### Point defects in crystals that contain titanium: calculated change in volume per atom, distance to the site's neighbours, maximum atomic spin moment and gap between filled and empty levels

The following table gives calculated change in volume per atom, distance to the site's neighbours, maximum atomic spin moment and gap between filled and empty levels for 8 point defects in crystals that contain titanium. The calculations used PBEsol and were carried out in the unnamed code.

```
crystal    crystal structure                      defect  change in volume (%)  mean distance to neighbours (Å)  max. spin moment of an atom (μB)  gap between filled and empty levels (eV)
TiSi2O6                   C2  Er-doped, cell of 36 atoms                  2.97                           2.0404                              3.06                                     0.432
NaTi2BiO6                 R3  Sb-doped, cell of 40 atoms                  1.88                           2.0244                              0.09                                     0.000
MgTiGeO5                Amm2  Cu-doped, cell of 48 atoms                  0.07                           2.1385                              0.57                                     0.683
MgTi2O5                 Cmcm  Cu-doped, cell of 48 atoms                  0.02                           2.1067                              0.60                                     0.615
ZrTiPb2O6               Pmm2  In-doped, cell of 40 atoms                 −0.11                           2.6394                              0.15                                     0.235
TiZnO3                   R-3  Ga-doped, cell of 40 atoms                 −0.23                           2.0278                              0.10                                     0.000
ZrHfTi2O8                 Cm  Al-doped, cell of 36 atoms                 −0.78                           1.9203                              0.19                                     0.000
BaSrTi2O6                R3m  Fe-doped, cell of 40 atoms                 −1.13                           1.9495                              2.94                                     0.000
```

Sorting by distance to the site's neighbours and by gap between filled and empty levels gives broadly similar orders, since crystals with a larger distance to the site's neighbours tend to have a larger gap between filled and empty levels. When In-doped ZrTiPb2O6 and Cu-doped MgTi2O5 are compared, the tendency is reversed: In-doped ZrTiPb2O6 has the larger distance to the site's neighbours, 2.6394 Å against 2.1067 Å, yet its gap between filled and empty levels is smaller, 0.235 eV against 0.615 eV.